I calculated the minimum direct gaps of 16 crystals that contain arsenic with WC, using Quantum ESPRESSO, and the values are collected in the table below. The atomic positions and cells were taken from a prior PBEsol relaxation. Keep in mind that the mean atomic mass is not a computed result. It is fixed by the composition.

```
crystal             minimum direct gap (eV)  mean atomic mass (u)
CdAs2O6 (P-31m)                        2.43                    40
Al7As2P3N2 (Cm)                        0.85                    33
Ga7As2P3N2 (Cm)                        0.40                    54
CaZn2As2 (P-3m1)                       0.40                    64
NaAsCO (R3m)                           3.13                    31
Al3InAs4 (Cm)                          1.09                    62
GaInAsP (Cm)                           0.27                    73
AlGa2SbAs2 (I-4m2)                     0.22                    73
Al3As2P (Imm2)                         1.48                    44
Ga3In2As3P2 (Imm2)                     0.20                    73
K3Li3AsP (R3m)                         1.24                    31
NaLiAs2Se4 (Cm)                        0.58                    62
Ba2PbAs2 (Cmc2_1)                      0.55                   126
HgAs2O6 (P-31m)                        1.37                    50
AlGaAsP (Pmm2)                         1.33                    51
Tl3AsSe3 (R3m)                         0.29                   132
```

NaAsCO comes out on top in minimum direct gap at 3.13 eV, while Ga3In2As3P2 sits at the bottom with 0.20 eV. As far as I can see, mean atomic mass tends to drop as minimum direct gap rises in this set. I'd point out Al3As2P and K3Li3AsP as a counterexample. Al3As2P has a minimum direct gap of 1.48 eV and K3Li3AsP one of 1.24 eV, while their mean atomic masses are 44 u and 31 u, so the mean atomic mass of Al3As2P is higher. If I take only the 3 crystals that contain oxygen, the minimum direct gap averages 2.31 eV. The others average 0.68 eV.